# Electron–phonon coupling constant, lattice parameter a, basal-plane phonon-limited resistivity at 300 K and electron mean free path at 300 K of crystals of space group P-62m that contain molybdenum, a worked exercise

Here 6 crystals of space group P-62m that contain molybdenum are set out with their electron–phonon coupling constant, lattice parameter a, basal-plane phonon-limited resistivity at 300 K and electron mean free path at 300 K. None of these figures is measured: each was computed with r2SCAN in the unnamed code.

```
crystal  electron–phonon coupling λ   a (Å)  basal-plane phonon-limited resistivity at 300 K (μΩ cm)  electron mean free path at 300 K (nm)
Rh5Mo                          0.39  4.7173                                                       20                                      5
TaMo2N3                        0.84  5.0113                                                       29                                      3
Pt5Mo                          0.65  4.8087                                                       44                                      2
Pd5Mo                          0.39  4.8009                                                       48                                      3
TaMoSi                         0.29  6.9130                                                       81                                      6
NbMoSi                         0.32  6.9200                                                       89                                      5
```

At one end of the range of lattice parameters a stands NbMoSi, with 6.9200 Å. At the other end is Rh5Mo, with 4.7173 Å. As a general tendency, where the basal-plane phonon-limited resistivity at 300 K is higher, the lattice parameter a is larger too. Compare Pd5Mo with TaMo2N3. The basal-plane phonon-limited resistivity at 300 K of Pd5Mo is higher (48 μΩ cm against 29 μΩ cm), while its lattice parameter a is smaller (4.8009 Å against 5.0113 Å).